Computed values of shear modulus and volume per atom, crystals of space group R3

Here you find 13 crystals of space group R3, each with its shear modulus and volume per atom. These numbers come from SevenNet-0 calculations run in SevenNet 0.13.0.

<table>
<tr><th>crystal</th><th>shear modulus (GPa)</th><th>volume per atom (Å³)</th></tr>
<tr><td>TiAl3O6</td><td>94.2</td><td>9.287</td></tr>
<tr><td>Ti3AlO6</td><td>58.6</td><td>10.173</td></tr>
<tr><td>Ti2AlGaO6</td><td>55.3</td><td>10.249</td></tr>
<tr><td>Mg2ZrTiO6</td><td>65.0</td><td>11.199</td></tr>
<tr><td>AlGaIn2O6</td><td>69.2</td><td>11.238</td></tr>
<tr><td>Ti3InO6</td><td>45.7</td><td>11.500</td></tr>
<tr><td>Ru4Si3Ge</td><td>37.0</td><td>13.634</td></tr>
<tr><td>Y3ScIn4O12</td><td>54.0</td><td>13.771</td></tr>
<tr><td>Ir4Si3Ge</td><td>20.1</td><td>13.996</td></tr>
<tr><td>Zr3Ge3N8</td><td>32.8</td><td>14.025</td></tr>
<tr><td>Pd4Si3Ge</td><td>12.4</td><td>14.964</td></tr>
<tr><td>Al6AsP5</td><td>33.5</td><td>21.262</td></tr>
<tr><td>CsInPb2F6</td><td>5.8</td><td>22.868</td></tr>
</table>

Of all crystals here, CsInPb2F6 comes out with the lowest shear modulus, 5.8 GPa. At the other end is TiAl3O6, with 94.2 GPa. On the whole, a higher shear modulus tends to come with a smaller volume per atom.

An exception: AlGaIn2O6 has a shear modulus of 69.2 GPa and Ti3AlO6 one of 58.6 GPa, so the shear modulus of AlGaIn2O6 is higher. Even so, the volume per atom of AlGaIn2O6 (11.238 Å³) is larger than that of Ti3AlO6 (10.173 Å³). Likewise, Al6AsP5 does not follow the tendency when set beside Ir4Si3Ge. Its shear modulus (33.5 GPa) is higher than that of Ir4Si3Ge (20.1 GPa), while its volume per atom (21.262 Å³) is larger than that of Ir4Si3Ge (13.996 Å³).